Films with (001) faces, calculated density of states near the Fermi level and work function

The table lists density of states near the Fermi level and work function for 8 films with (001) faces, calculated with LDA in PySCF. The geometries come from an earlier relaxation with PBEsol.

| crystal | crystal structure | film | DOS within 0.2 eV of the Fermi level (states/eV per atom) | work function (eV) |
|---|---|---|---|---|
| HfC(001) | rock salt | 6.9 Å | 0.173 | 4.70 |
| LaC2(001) | I4/mmm | 9.8 Å | 0.363 | 4.44 |
| NbC(001) | rock salt | 8.9 Å | 0.399 | 4.05 |
| In(001) | I4/mmm | 9.0 Å | 0.496 | 4.22 |
| Re2Si(001) | I4/mmm | 9.5 Å | 0.895 | 5.35 |
| W2Mo5(001) | – | 11 Å, W at the surface | 0.910 | 4.47 |
| Co(001) | – | 10 Å, Co at the surface | 1.168 | 4.51 |
| Hf2Au(001) | I4/mmm | 11.5 Å | 1.466 | 4.43 |

Density of states near the Fermi level ranges from 0.173 states/eV per atom for HfC(001) to 1.466 states/eV per atom for Hf2Au(001). Work function and density of states near the Fermi level are not clearly related in these data. Mean density of states near the Fermi level: 0.312 states/eV per atom for the 3 crystals that contain carbon, 0.987 states/eV per atom for the rest. The work function of LaC2(001) (4.44 eV) is close to that of W2Mo5(001) (4.47 eV). Their densities of states near the Fermi level, 0.363 states/eV per atom and 0.910 states/eV per atom, are not.